For 12 crystals that contain arsenic, we worked out the band gaps. The method was HSE06, and the program was VASP. The table shows the values. The relaxation of the structures was done beforehand, with r2SCAN. The column with the mean atomic mass needs no calculation. The formula is enough to find it.

```
crystal	structure	band gap (eV)	mean atomic mass (u)
In2AsP	Imma	0.00	84
CdSnAs2	R-3m	0.00	95
Al2In2As3N	Amm2	0.00	65
ZnSiAs2	Ama2	0.00	61
GaInAs2	Imma	0.00	84
GaIn4As5	R3m	0.34	90
Ga2BAs2P	Imm2	1.07	55
Ga5SbAs2P2	Imm2	1.33	68
Mg3As2	Pn-3m	1.43	45
Al5SbAs4	Imm2	1.58	56
Al8AsP7	Cm	2.19	32
AlAs	wurtzite	2.41	51
```

Of the crystals in the table, 4 contain indium. On average, their band gap is 0.09 eV. For the remaining ones it is 1.25 eV. The band gap and the mean atomic mass tend to move in opposite directions. A crystal with a larger band gap usually has a lower mean atomic mass. GaIn4As5 and Al2In2As3N go against this trend. The band gap of GaIn4As5 is larger (0.34 eV against 0.00 eV). But its mean atomic mass is higher (90 u against 65 u).